**A look at outward shift of the neighbours and maximum shift of a host atom across point defects in crystals that contain aluminium**

This table lists outward shift of the neighbours and maximum shift of a host atom for 11 point defects in crystals that contain aluminium, all calculated with PBE in VASP 6.6.1.

| crystal | crystal structure | defect | mean outward shift of neighbours (Å) | max. shift of a host atom (Å) |
|---|---|---|---|---|
| Al3GaP4 | P-43m | Ga vacancy, cell of 31 atoms | -0.03 | 0.035 |
| Al10CuPt4 | I4/mmm | Al vacancy (site 1 of 3), cell of 29 atoms | 0.02 | 0.040 |
| YAl3Ga2N6 | Cm | Ga-on-Al antisite (site 1 of 3), cell of 36 atoms | 0.05 | 0.061 |
| AlGa2P3 | P3m1 | P-on-Al antisite, cell of 54 atoms | 0.04 | 0.068 |
| NbMn2Al | Heusler | Mn-on-Al antisite, cell of 32 atoms | -0.07 | 0.073 |
| Sc2AlN3 | Immm | N vacancy (site 1 of 2), cell of 29 atoms | 0.07 | 0.129 |
| Al8As5P3 | Cm | As-on-Al antisite (site 1 of 8), cell of 32 atoms | 0.14 | 0.173 |
| AlInO3 | R32 | In-on-Al antisite, cell of 40 atoms | 0.17 | 0.231 |
| LaYAl2O6 | R32 | Y-on-Al antisite, cell of 40 atoms | 0.20 | 0.316 |
| AlGa3Sb4 | P-43m | Al vacancy, cell of 31 atoms | -0.36 | 0.357 |
| Li2LaAl | Heusler | La vacancy, cell of 31 atoms | -0.54 | 0.542 |

As far as this table goes, maximum shift of a host atom and outward shift of the neighbours look unrelated.